# Mean nearest-neighbour distance and band gap for a set of sheets that contain indium

The table lists the mean nearest-neighbour distance and band gap of 8 sheets that contain indium, calculated with PBEsol in VASP.

```
crystal,mean nearest-neighbour distance (Å),band gap (eV)
AlGa2In3Se3S3,2.48,2.043
In4Te3S,2.69,1.428
In4Te2SeS,2.69,0.965
ZnIn2Te4,2.74,0.000
InSb3Te2Se4,2.82,0.510
InSb3Te3Se3,2.83,0.481
In3Sb3Te6SeS2,2.84,0.475
InSb3Te6,2.97,0.240
```

There is a tendency for the band gap to be smaller in crystals whose mean nearest-neighbour distance is larger. This does not hold for InSb3Te3Se3 and ZnIn2Te4: InSb3Te3Se3 has the larger mean nearest-neighbour distance of the two, 2.83 Å compared with 2.74 Å, while its band gap of 0.481 eV is larger than the 0.000 eV of ZnIn2Te4. The mean nearest-neighbour distance ranges from 2.48 Å for AlGa2In3Se3S3 to 2.97 Å for InSb3Te6.